Point defects in crystals that contain nitrogen: outward shift of the neighbours, maximum shift of a host atom and defect formation energy

The table we put together listed the outward shift of the neighbours, maximum shift of a host atom and defect formation energy of 13 point defects in crystals that contain nitrogen, all calculated with PET-OMat-S in UPET.

```
crystal,crystal structure,defect,mean outward shift of neighbours (Å),max. shift of a host atom (Å),defect formation energy (eV)
ScAlN2,P4/mmm,"Al vacancy, cell of 63 atoms",0.2,0.28,5.22
Sc3TiN4,Pm-3m,"Ti vacancy, cell of 31 atoms",0.2,0.22,3.94
Sc6InN7,Immm,"Sc vacancy (site 3 of 3), cell of 27 atoms",0.1,0.16,8.90
Si3Ge3N8,R-3m,"Si vacancy (6-fold site), cell of 27 atoms",0.1,0.15,8.96
Zr2Hf2CN3,R-3m,"Zr vacancy, cell of 31 atoms",0.1,0.10,2.93
Si2GeN4,P2_1/m,"Ge-on-Si antisite (site 1 of 2), cell of 28 atoms",0.1,0.09,2.56
Ta2NbN3,P-6,"Ta vacancy (6-fold site), cell of 35 atoms",0.1,0.11,3.29
GaAl3N4,P-43m,"Ga-on-Al antisite, cell of 32 atoms",0.1,0.06,1.87
ScInN2,P4/mmm,"N vacancy (next to 2 In and 4 Sc), cell of 31 atoms",0.0,0.26,2.32
TaRuN,P4/nmm,"Ru vacancy, cell of 23 atoms",0.0,0.06,1.23
W2MoN3,P3m1,"Mo vacancy (site 2 of 2), cell of 47 atoms",0.0,0.14,1.74
Nb3MoN4,P-6m2,"N vacancy (next to 3 Mo and 3 Nb), cell of 31 atoms",0.0,0.05,0.76
Ti5Ge3N,P6_3/mcm,"N-on-Ge antisite, cell of 36 atoms",-0.1,0.40,0.99
```

The highest defect formation energy in the table belonged to the Si vacancy in Si3Ge3N8 (8.96 eV), and the lowest defect formation energy belonged to the N vacancy in Nb3MoN4 (0.76 eV). On the whole, defect formation energy and outward shift of the neighbours moved together here. Where the defect formation energy was higher, the outward shift of the neighbours was mostly larger. Take the Si vacancy in Si3Ge3N8 and the Ti vacancy in Sc3TiN4. The Si vacancy in Si3Ge3N8 had a higher defect formation energy (8.96 eV vs. 3.94 eV) but a smaller outward shift of the neighbours (0.1 Å vs. 0.2 Å), which went against the trend. All defects were taken as neutral, with energies referred to atoms exchanged with the pure elements.